Point defects in crystals that contain sulfur: maximum shift of a host atom and density of states near the Fermi level

What follows is a table of maximum shift of a host atom and density of states near the Fermi level for 10 point defects in crystals that contain sulfur, computed with PBEsol in the unnamed plane-wave code.

| crystal | crystal structure | defect | max. shift of a host atom (Å) | DOS within 0.4 eV of the Fermi level (states/eV per atom) |
|---|---|---|---|---|
| Sc3S2 | R-3m | S vacancy, cell of 34 atoms | 0.09 | 0.826 |
| LaCrAsS | P4/nmm | As-on-Cr antisite, cell of 32 atoms | 0.70 | 0.349 |
| Hf3As2S3 | P-62m | Hf vacancy, cell of 23 atoms | 0.63 | 0.188 |
| Ti3SeS5 | – | S vacancy (site 2 of 5), sheet, cell of 26 atoms | 0.32 | 0.353 |
| TaCr3Ag2S8 | R-3m | Ag vacancy, cell of 27 atoms | 0.32 | 0.347 |
| Ni3S4 | Fd-3m | Ni vacancy (4-fold site), cell of 27 atoms | 0.05 | 0.564 |
| NbWSe2S2 | – | Se vacancy (next to 2 Nb and 1 W), sheet, cell of 35 atoms | 0.29 | 0.422 |
| Cr2CuS4 | spinel | Cu vacancy, cell of 27 atoms | 0.11 | 0.422 |
| Sn2TeS3 | Ima2 | S vacancy (site 2 of 2), cell of 23 atoms | 0.44 | 0.196 |
| NdS | rock salt | Nd vacancy, cell of 31 atoms | 0.02 | 2.990 |

The density of states near the Fermi level is highest for the Nd vacancy in NdS (2.990 states/eV per atom) and lowest for the Hf vacancy in Hf3As2S3 (0.188 states/eV per atom). The maximum shift of a host atom and the density of states near the Fermi level mostly move in opposite directions here, with a larger maximum shift of a host atom usually meaning a lower density of states near the Fermi level. An example that does not fit is the As-on-Cr antisite in LaCrAsS, whose maximum shift of a host atom of 0.70 Å is larger than the 0.44 Å of the S vacancy in Sn2TeS3, while its density of states near the Fermi level, at 0.349 states/eV per atom, is higher than the 0.196 states/eV per atom of the S vacancy in Sn2TeS3.